Computed density and transverse speed of sound for a set of crystals of space group Cm

For 11 crystals of space group Cm, the density and transverse speed of sound were calculated with MACE-MPA-0, using MACE, and are listed below.

\begin{tabular}{lrr}
\hline
crystal & density (g/cm³) & transverse speed of sound (km/s) \\
\hline
Zn2Cd2HgTe5 & 5.86 & 1.61 \\
Ba3SrCu4O8 & 5.56 & 2.55 \\
La2SiGeO7 & 4.76 & 2.56 \\
Ta5WN3 & 15.59 & 2.66 \\
Ba3Ti2SnO9 & 6.27 & 2.80 \\
TaNbAs4 & 8.75 & 3.02 \\
Al6Ga2As7P & 3.85 & 3.05 \\
Lu2SiGeO7 & 6.43 & 3.09 \\
NbAl2SbO8 & 4.49 & 4.03 \\
Sc3Ga2InN6 & 5.91 & 4.19 \\
GeB4 & 3.91 & 4.50 \\
\hline
\end{tabular}

- In the table, the transverse speed of sound of GeB4 (4.50 km/s) is the highest, and that of Zn2Cd2HgTe5 (1.61 km/s) the lowest.
- No consistent trend connects the transverse speed of sound with the density here.
- TaNbAs4 and Al6Ga2As7P have nearly the same transverse speed of sound (3.02 km/s and 3.05 km/s) but clearly different densities (8.75 g/cm³ and 3.85 g/cm³).